## Calculated lattice parameter c, lattice parameter b and volume per atom of crystals of space group I2_12_12_1

For 8 crystals of space group I2_12_12_1 we calculated the lattice parameter c, lattice parameter b and volume per atom with mBEEF, using VASP. The results are collected in the table below.

```
crystal    c (Å)  b (Å)  volume per atom (Å³)
ZnGeSbP   11.547   5.81                24.026
CdSiSbAs  11.514   6.18                26.913
MgSiSbAs  11.333   6.19                26.503
CdSiAsP   10.718   5.84                22.503
ZnSiAsP   10.704   5.50                20.122
LiGaSeS   10.643   5.75                21.601
MgSiAsP   10.482   5.82                21.909
CaSiAsP    8.298   6.70                23.192
```

- Crystals with a larger lattice parameter b generally have a larger volume per atom as well.
- CdSiAsP and ZnGeSbP depart from this pattern: with 5.84 Å against 5.81 Å, CdSiAsP has the larger lattice parameter b, yet its volume per atom of 22.503 Å³ is smaller than the 24.026 Å³ found for ZnGeSbP.
- The mean volume per atom is 25.814 Å³ for the 3 crystals that contain antimony and 21.865 Å³ for those that do not.